UPET calculations at the PET-OMAD-S level were carried out for 8 point defects in crystals that contain germanium, and the resulting change in volume per atom and distance to the site's neighbours are tabulated below.

\begin{tabular}{lrrrr}
\hline
crystal & crystal structure & defect & change in volume (\%) & mean distance to neighbours (Å) \\
\hline
Ti2SiGe & C2/m & Sb-doped, cell of 28 atoms & 3.345 & 2.92 \\
SiGe5C2 & P3m1 & As-doped, cell of 32 atoms & 0.444 & 2.38 \\
TiSiGe & Fdd2 & Zn-doped, cell of 36 atoms & 0.457 & 2.72 \\
AlGeP & P3m1 & Pb-doped, cell of 24 atoms & 2.659 & 2.61 \\
Si5Ge & C2/m & Sb-doped, cell of 36 atoms & 1.567 & 2.58 \\
TiGe2 & Fddd & Zn-doped, cell of 36 atoms & -0.028 & 2.75 \\
Si3Ge5Sn2 & Imm2 & 20\% P & -3.135 & 2.32 \\
Si4GeC & P3m1 & P-doped, cell of 24 atoms & -0.516 & 2.03 \\
\hline
\end{tabular}

Among the crystals listed, Sb-doped Ti2SiGe has the largest distance to the site's neighbours, at 2.92 Å, and P-doped Si4GeC the smallest, at 2.03 Å. Crystals with a larger distance to the site's neighbours tend to have a larger change in volume per atom as well. Against this trend, the change in volume per atom of Zn-doped TiGe2 (−0.028 %) is smaller than that of Sb-doped Si5Ge (1.567 %), even though the distance to the site's neighbours of Zn-doped TiGe2 (2.75 Å) is larger than that of Sb-doped Si5Ge (2.58 Å). Averaged over the 3 crystals that contain titanium, the distance to the site's neighbours is 2.80 Å. For the other crystals the average is 2.38 Å.